**Computed volume per atom and bulk modulus of selected crystals of space group P4/mmm**

The table below gives the volume per atom and bulk modulus of 10 crystals of space group P4/mmm, calculated with PBEsol in the unnamed plane-wave code.

```
crystal    volume per atom (Å³)  bulk modulus (GPa)
NiCu                      10.78              201.08
YScCu2                    18.32               86.39
ZrSF2                     21.01               94.76
Ba2NbBiO6                 15.57              120.61
Fe4Co3Rh                  11.54              219.76
Pt2B                      12.78              281.46
TiAlAg2                   16.21              120.06
ZrNbMo2N4                 10.50              323.17
GaPd5P                    14.46              193.55
TiTa2VC4                  10.22              319.22
```

The largest volume per atom in the table belongs to ZrSF2, at 21.01 Å³, and the smallest to TiTa2VC4, at 10.22 Å³. In most cases, a crystal whose bulk modulus is higher has a smaller volume per atom. The trend does not hold for Pt2B and NiCu. Although Pt2B has a higher bulk modulus (281.46 GPa versus 201.08 GPa), its volume per atom is larger, at 12.78 Å³ compared with 10.78 Å³.